Electron affinity, band gap and ionisation energy computed for films with (010) faces that contain oxygen

This table holds electron affinity, band gap and ionisation energy for 11 films with (010) faces that contain oxygen, each obtained from r2SCAN calculations run in VASP 6.6.1. Structures were relaxed beforehand with PBEsol.

| crystal | crystal structure | film | electron affinity (eV) | band gap (eV) | ionisation energy (eV) |
|---|---|---|---|---|---|
| TiGeO4(010) | Cmmm | 12.9 Å | 6.422 | 1.745 | 8.167 |
| GeSnO4(010) | P2_1/c | 9.8 Å | 6.331 | 1.714 | 8.045 |
| ZrHfSO3(010) | – | 10 Å, S at the surface | 4.574 | 2.700 | 7.275 |
| SiGeN2O(010) | Cm | 6.0 Å | 4.460 | 2.397 | 6.857 |
| TiO2(010) | Pnma | 7.5 Å | 4.356 | 3.729 | 8.085 |
| TaNbO5(010) | P2_1/m | 5.7 Å | 3.768 | 2.664 | 6.433 |
| Sr2ZnWO6(010) | P2_1/c | 11.2 Å | 3.763 | 2.505 | 6.269 |
| Si2N2O(010) | Cmc2_1 | 5.5 Å | 3.498 | 3.125 | 6.623 |
| Li2AlGaO4(010) | C2/m | 7.1 Å | 2.879 | 3.197 | 6.076 |
| NbNO(010) | P2_1/c | 10.0 Å | 2.026 | 1.083 | 3.108 |
| NaHO(010) | P2_1/m | 6.7 Å | 1.089 | 3.231 | 4.320 |

TiGeO4(010) has the largest electron affinity in the table, 6.422 eV, and NaHO(010) the smallest, 1.089 eV. Crystals with a larger electron affinity mostly have a higher ionisation energy as well. ZrHfSO3(010) and TiO2(010) go against this: ZrHfSO3(010) has the larger electron affinity (4.574 eV against 4.356 eV), yet its ionisation energy is lower, 7.275 eV against 8.085 eV. Averaged over the 3 crystals that contain germanium, the electron affinity is 5.738 eV. The remaining entries average 3.244 eV.